**Computed band gap on the k-point mesh and volume per atom of crystals that contain manganese**

The table lists band gap on the k-point mesh and volume per atom for 12 crystals that contain manganese, calculated at the PBE+U level with VASP. Zero stands for any gap under 0.1 eV.

| crystal | gap on the k-point mesh (eV) | volume per atom (Å³) |
|---|---|---|
| KNa3Mn4F12 (Pm) | 3.8 | 13.85 |
| Na2MnF6 (P-3m1) | 3.0 | 13.73 |
| Li4MnF8 (P2) | 2.6 | 11.57 |
| Nb2Mn2Co2O9 (P1) | 2.0 | 11.66 |
| RbKMn2F8 (C2/m) | 1.4 | 15.48 |
| TmMn3Fe4O12 (Immm) | 1.3 | 10.58 |
| K2V4MnO13 (I4mm) | 1.2 | 16.56 |
| MnP2O7 (P2_1) | 0.9 | 12.48 |
| KMnPdF5 (Imma) | 0.5 | 16.45 |
| MnFeNiO4 (Imma) | 0.2 | 10.77 |
| Gd3MnSi2B5 (Cmcm) | 0.0 | 13.75 |
| Li5Mn5Fe2O12 (C2) | 0.0 | 9.69 |

The volume per atom of K2V4MnO13, 16.56 Å³, is the largest volume per atom listed, while that of Li5Mn5Fe2O12, 9.69 Å³, is the smallest volume per atom. In this set, volumes per atom and band gaps on the k-point mesh vary without any clear connection. Na2MnF6 and Gd3MnSi2B5 have nearly the same volume per atom (13.73 Å³ and 13.75 Å³) but clearly different band gaps on the k-point mesh (3.0 eV and 0.0 eV).